The values in this table are calculated distance to the site's neighbours and substitution energy for 10 point defects in crystals that contain strontium, obtained with PET-OMat-S as implemented in UPET.

\begin{tabular}{lrrrr}
\hline
crystal & crystal structure & defect & mean distance to neighbours (Å) & substitution energy (eV) \\
\hline
Sr3CrN3 & P6\_3/m & Fe-doped, cell of 28 atoms & 1.7604 & 1.33 \\
Sr2TaAlO6 & C2/m & Pb-doped, cell of 40 atoms & 2.1314 & 8.29 \\
SrCaTi2O6 & I-42m & Bi-doped, cell of 40 atoms & 2.5638 & 4.77 \\
SrHfO3 & I4/mcm & Y-doped, cell of 30 atoms & 2.6144 & 0.74 \\
SrPd2Ge2 & I4/mmm & Au-doped, cell of 25 atoms & 2.6264 & 0.55 \\
SrTiO3 & cubic perovskite & Ba-doped, cell of 40 atoms & 2.8330 & 0.43 \\
Sr3AlO4F & I4/mcm & Ca-doped, cell of 36 atoms & 2.8585 & 0.22 \\
SrTe & rock salt & Sb-doped, cell of 32 atoms & 3.2990 & 2.08 \\
SrSi2 & P4\_132 & Ba-doped, cell of 48 atoms & 3.3517 & 0.16 \\
SrCa3Mg8 & P3m1 & Na-doped, cell of 36 atoms & 3.7212 & 0.41 \\
\hline
\end{tabular}

A higher substitution energy is, as a rule, accompanied by a smaller distance to the site's neighbours. Compare Sb-doped SrTe and Au-doped SrPd2Ge2: the substitution energy is 2.08 eV for Sb-doped SrTe and 0.55 eV for Au-doped SrPd2Ge2, while the distance to the site's neighbours is 3.2990 Å and 2.6264 Å. So the crystal with the higher substitution energy here has the larger distance to the site's neighbours. Bi-doped SrCaTi2O6 and Fe-doped Sr3CrN3 also break the tendency: Bi-doped SrCaTi2O6 has the higher substitution energy (4.77 eV against 1.33 eV), yet its distance to the site's neighbours is larger (2.5638 Å against 1.7604 Å). The largest distance to the site's neighbours in the table belongs to Na-doped SrCa3Mg8, at 3.7212 Å, and the smallest to Fe-doped Sr3CrN3, at 1.7604 Å. Each defect is neutral, and its energy assumes that atoms are exchanged with the pure elements.